### Calculated reflectance at 589 nm, density, volume per atom and extinction coefficient at 589 nm of crystals of three elements

The reflectance at 589 nm, density, volume per atom and extinction coefficient at 589 nm of 8 crystals of three elements are shown below. They were computed with VASP at the TPSS level.

| crystal | reflectance at 589 nm (%) | density (g/cm³) | volume per atom (Å³) | extinction coefficient at 589 nm |
|---|---|---|---|---|
| GaInS3 (Cc) | 21.6 | 3.644 | 25.584 | 0.083 |
| Al2AsN (Cm) | 30.3 | 3.800 | 15.608 | 0.092 |
| CaNbO3 (R-3c) | 3.3 | 4.794 | 12.538 | 0.324 |
| TiPbS3 (cubic perovskite) | 52.3 | 5.447 | 21.416 | 3.027 |
| SrNbO3 (R-3c) | 31.0 | 5.724 | 13.259 | 0.469 |
| TiPbSe3 (cubic perovskite) | 50.6 | 6.594 | 24.779 | 2.833 |
| Zr3HfO8 (I-42m) | 16.8 | 7.123 | 11.271 | 0.000 |
| PbTiO3 (cubic perovskite) | 28.4 | 8.229 | 12.231 | 0.021 |

TiPbS3 has the highest reflectance at 589 nm in the table (52.3 %). The lowest belongs to CaNbO3 (3.3 %). Most crystals with a higher extinction coefficient at 589 nm also show a higher reflectance at 589 nm. Compare CaNbO3 and PbTiO3. The extinction coefficient at 589 nm is 0.324 for CaNbO3 and 0.021 for PbTiO3. The reflectance at 589 nm is 3.3 % for CaNbO3 and 28.4 % for PbTiO3. So CaNbO3 has the higher extinction coefficient at 589 nm but the lower reflectance at 589 nm. The mean reflectance at 589 nm is 43.8 % for the 3 crystals that contain lead. It is 20.6 % for the rest.